For 13 crystals that contain molybdenum, the table gives the Young's modulus and Debye temperature as MACE-MPA-0 calculations in MACE yield them.

```
crystal              Young's modulus (GPa)  elastic Debye temperature (K)
W3Mo2Si10 (Fmmm)                       467                         659.47
CoNiMo6B6 (C2/m)                       456                         686.25
NbMoN2 (Pmma)                          421                         657.88
VMoN2 (Pmm2)                           385                         687.49
ZrMoN2 (P6_3/mmc)                      349                         605.74
V2Mo2Si5Ge3 (Amm2)                     331                         626.73
V3CrMoN5 (P3m1)                        322                         677.52
FePt2Mo (Pmmm)                         310                         379.58
Zr3Ta3Mo2Si4 (Amm2)                    243                         415.09
NbMo (CsCl type)                       194                         361.43
NbMo (P4/nmm)                          182                         348.88
MoN (NiAs type)                        171                         404.78
Ag4Mo (I4/m)                            97                         244.58
```

W3Mo2Si10 has the highest Young's modulus in the table, 467 GPa, and Ag4Mo the lowest, 97 GPa. On the whole, the Young's modulus grows with the Debye temperature: where the Debye temperature is higher, the Young's modulus is mostly higher too. Compare VMoN2 with W3Mo2Si10: the Debye temperature of VMoN2, 687.49 K, exceeds that of W3Mo2Si10, 659.47 K, yet the Young's modulus of VMoN2, 385 GPa, is lower than the 467 GPa of W3Mo2Si10. A further exception involves V3CrMoN5 and NbMoN2. The Debye temperature of V3CrMoN5 is higher than that of NbMoN2 (677.52 K versus 657.88 K), but the Young's modulus of V3CrMoN5, at 322 GPa, is lower than the 421 GPa of NbMoN2.